### Table of electron affinity, band gap and ionisation energy, films that contain oxygen

Calculated electron affinity, band gap and ionisation energy for 17 films that contain oxygen follow. Method: SCAN, program: VASP. Structures were relaxed beforehand with PBE.

```
crystal           crystal structure                     film  electron affinity (eV)  band gap (eV)  ionisation energy (eV)
Al2O3(100)                     C2/m                   17.4 Å                   2.260          4.947                   7.207
KBrO3(11-20)                    R3m                    9.1 Å                   2.278          4.616                   6.894
ZrO2(100)                  P4_2/mnm                    9.8 Å                   3.564          4.379                   7.943
LaOF(110)              half-Heusler                   10.2 Å                   0.670          4.250                   4.920
SiO2(0001)                   P3_121                    9.2 Å                   4.617          4.128                   8.744
LaLuO3(11-20)                  P3m1                    7.5 Å                   1.074          3.318                   4.392
LaLu2ScO6(11-20)                  –   8 Å, Sc at the surface                   2.028          3.163                   5.190
LaLu2YO6(11-20)                   –    8 Å, Y at the surface                   1.545          3.126                   4.670
TiO2(001)                      Pbcn                    4.9 Å                   4.495          2.874                   7.370
MgAlGaO4(11-20)                 R3m                    7.9 Å                   3.247          2.836                   6.083
Ga2O3(100)                        –  12 Å, Ga at the surface                   4.882          2.513                   7.395
TaNO(001)                    P2_1/c                   10.3 Å                   5.104          2.119                   7.223
LuGa3O6(0001)                     –   9 Å, Lu at the surface                   1.060          2.092                   3.152
NbVO5(010)                       Cm                    9.3 Å                   5.078          2.027                   7.105
SiGeO4(001)                  P2_1/c                    4.7 Å                   5.809          1.935                   7.744
Cs6IClO2(11-20)               P-6m2                   16.2 Å                   0.683          1.614                   2.297
RhAgO2(11-20)                  R-3m                    6.2 Å                   4.289          0.418                   4.707
```

Of all entries, SiO2(0001) shows the highest ionisation energy (8.744 eV) and Cs6IClO2(11-20) the lowest (2.297 eV). As a rule, the ionisation energy is higher in crystals whose electron affinity is larger. The tendency does not hold for NbVO5(010) and ZrO2(100). Despite a larger electron affinity (5.078 eV against 3.564 eV), NbVO5(010) has a lower ionisation energy, 7.105 eV against 7.943 eV. The same break in the trend shows for RhAgO2(11-20) and Al2O3(100). The electron affinity of RhAgO2(11-20) is larger, 4.289 eV against 2.260 eV, while its ionisation energy (4.707 eV) is lower than that of Al2O3(100) (7.207 eV). With electron affinity of 0.670 eV and 0.683 eV, LaOF(110) and Cs6IClO2(11-20) are near twins in that respect. In ionisation energy they differ: 4.920 eV and 2.297 eV. For the 4 crystals that contain lutetium, the mean ionisation energy comes to 4.351 eV. The other crystals give 6.587 eV.